For 14 crystals that contain nickel, the Poisson's ratio and formation energy were computed at the PET-OMat-S level with UPET. The table gives the results.

```
crystal      structure  Poisson's ratio  formation energy (eV/atom)
Cr5Ni             Cmmm            0.282                       0.115
ZrNiH2            Cmmm            0.339                      −0.336
MnNi7             Cmmm            0.284                      −0.051
InNi4Ge3         Im-3m            0.448                      −0.037
CoNi3Pt2          C2/m            0.303                      −0.050
NiCu3Ag2          C2/m            0.362                       0.140
MnFeNi4Pt2        Pmm2            0.283                      −0.200
Sc3Al3Ga2Ni      P-62m            0.204                      −0.671
CoNiIrSi6         I4mm            0.365                      −0.439
Ni6SiS2           I4mm            0.320                      −0.372
TiNi6Ir2Si3         Pm            0.355                      −0.526
CoNiPt2           R-3m            0.300                      −0.056
Mn2Al4NiHg        Pmmm            0.323                      −0.162
TaNbNiMo3         Cmm2            0.356                      −0.007
```

Knowing the Poisson's ratio of a crystal here says little about its formation energy.